# Densities of states near the Fermi level of crystals that contain nitrogen

The values of densities of states near the Fermi level shown here for 12 crystals that contain nitrogen were obtained from calculations with PBEsol, run in CP2K 2026.2. The geometries of the crystals come from an earlier relaxation with r2SCAN. The mean atomic mass is not a result of the calculations, but follows directly from the chemical formula.

```
crystal            DOS within 0.2 eV of the Fermi level (states/eV per atom)  mean atomic mass (u)
Ta2NbCN2 (Amm2)                                                        0.226                    82
HfTa2N3 (P-3m1)                                                        0.358                    97
Zr2HfN3 (P-3m1)                                                        0.304                    67
Ti2AlN (P6_3/mmc)                                                      0.454                    34
NbMoN2 (P3m1)                                                          0.321                    54
V3CN2 (Immm)                                                           0.710                    32
TiTa4N5 (P-6m2)                                                        0.307                    84
Zr2InN (P6_3/mmc)                                                      0.396                    78
Ta2N (P-31m)                                                           0.339                   125
Ta2NbN3 (P-6m2)                                                        0.059                    83
Nb2VCN2 (I4/mmm)                                                       0.532                    46
Al4AsPN2 (I-42m)                                                       0.177                    30
```

The density of states near the Fermi level ranges from 0.059 states/eV per atom for Ta2NbN3 to 0.710 states/eV per atom for V3CN2. Knowing the mean atomic mass of a crystal in this set says little about its density of states near the Fermi level. Separating the table into crystals that contain carbon and those that do not gives mean densities of states near the Fermi level of 0.489 states/eV per atom for the 3 in the first group and 0.302 states/eV per atom for the rest.